The table lists Young's modulus and longitudinal speed of sound for 11 crystals that contain cobalt, calculated with SevenNet-l3i5 in SevenNet. Unlike the other columns, the mean atomic mass needs no calculation: the formula fixes it.

```
crystal                  Young's modulus (GPa)  mean atomic mass (u)  longitudinal speed of sound (km/s)
Sc2CoGeN4 (P-6m2)                          101                    35                                 6.8
VCo2MoSi2 (P-4m2)                          132                    53                                 6.3
HfCo4Mo (F-43m)                            201                    85                                 5.5
Fe2CoNi (P2/m)                             200                    57                                 6.2
MnFeCoPt (Pmmm)                            197                    91                                 4.9
MnFeCo6 (Fm-3m)                            186                    58                                 5.2
Al4CoNi2Ir (Pmmm)                          154                    60                                 5.7
CrFeCoMo3B4 (Pm)                           298                    50                                 7.4
Fe2Co3Pt3 (P4mm)                           207                   109                                 4.8
V2CoNiSiGe (I2_12_12_1)                    111                    53                                 6.5
NbMnGaCo (F-43m)                            51                    69                                 4.3
```

In most cases a higher mean atomic mass comes with a lower longitudinal speed of sound. The comparison between MnFeCoPt and NbMnGaCo breaks the pattern. The mean atomic mass is 91 u for MnFeCoPt and 69 u for NbMnGaCo, but the longitudinal speed of sound of MnFeCoPt, 4.9 km/s, is higher than the 4.3 km/s found for NbMnGaCo. The longitudinal speed of sound is highest for CrFeCoMo3B4 and lowest for NbMnGaCo, at 7.4 km/s and 4.3 km/s.